### Table of films that contain oxygen with mean nearest-neighbour distance, ionisation energy, electron affinity and band gap

The following table holds mean nearest-neighbour distance, ionisation energy, electron affinity and band gap of 8 films that contain oxygen, as computed with PBEsol in the unnamed code.

```
crystal         crystal structure    film  mean nearest-neighbour distance (Å)  ionisation energy (eV)  electron affinity (eV)  band gap (eV)
Li2SO4(001)                P2_1/c   7.9 Å                                1.602                   7.006                     1.2            5.8
SrCa4O5(010)                 C2/m   5.1 Å                                2.277                   3.249                     1.7            1.5
LiAlO2(001)              P4_12_12   4.7 Å                                1.732                   6.113                     2.6            3.5
Sr2HfSiO6(110)              Fm-3m   5.5 Å                                1.917                   4.818                     3.2            1.6
TeO2(101)                P4_12_12  12.2 Å                                1.908                   6.126                     3.5            2.6
ZrO2(100)                  P2_1/c  10.1 Å                                2.038                   7.294                     3.8            3.5
ScZrTaO6(100)              P4_2nm   9.6 Å                                1.953                   7.728                     4.2            3.6
In2O3(11-20)                 R-3c   8.3 Å                                2.094                   6.645                     5.9            0.7
```

The band gap and the mean nearest-neighbour distance tend to move in opposite directions: a larger band gap usually comes with a smaller mean nearest-neighbour distance. Not every pair follows the pattern. For ZrO2(100) and Sr2HfSiO6(110), the band gaps are 3.5 eV and 1.6 eV, so ZrO2(100) has the larger band gap, yet the mean nearest-neighbour distances are 2.038 Å and 1.917 Å, and the mean nearest-neighbour distance of ZrO2(100) is the larger one.

Likewise, the comparison of ScZrTaO6(100) with TeO2(101) runs against the tendency. ScZrTaO6(100) has the larger band gap, 3.6 eV compared with 2.6 eV, but its mean nearest-neighbour distance of 1.953 Å is larger than the 1.908 Å we compute for TeO2(101). SrCa4O5(010) has the largest mean nearest-neighbour distance in the table, at 2.277 Å, and Li2SO4(001) the smallest, at 1.602 Å.